# The volume per atom and density of crystals that contain tin

The values in the table below are the volume per atom and density of 7 crystals that contain tin, calculated with r2SCAN using the unnamed plane-wave code. The mean atomic mass follows from the formula of each crystal and is not one of the calculated results.

```
crystal            volume per atom (Å³)  mean atomic mass (u)  density (g/cm³)
BaSn5 (P6/mmm)                     31.9                 121.8             6.34
SnPbSe2 (P4/mmm)                   28.4                 121.0             7.08
Ge3Sn3P8 (P-6)                     26.4                  58.7             3.69
AlSn (WC type)                     24.7                  72.8             4.89
La2ZnCu2Sn (Pc)                    23.1                  98.2             7.05
Ca6SiSnN2 (Fm-3m)                  22.6                  41.5             3.05
Ni3Sn2O2 (R-3m)                    14.5                  63.6             7.27
```

The mean atomic mass and the volume per atom broadly go together here, so that a higher mean atomic mass usually comes with a larger volume per atom. An example that does not follow the pattern is La2ZnCu2Sn, whose mean atomic mass of 98.2 u exceeds the 58.7 u of Ge3Sn3P8, while the volume per atom of La2ZnCu2Sn (23.1 Å³) is smaller than that of Ge3Sn3P8 (26.4 Å³). BaSn5 comes out with the largest volume per atom in the table (31.9 Å³), and Ni3Sn2O2 with the smallest volume per atom (14.5 Å³).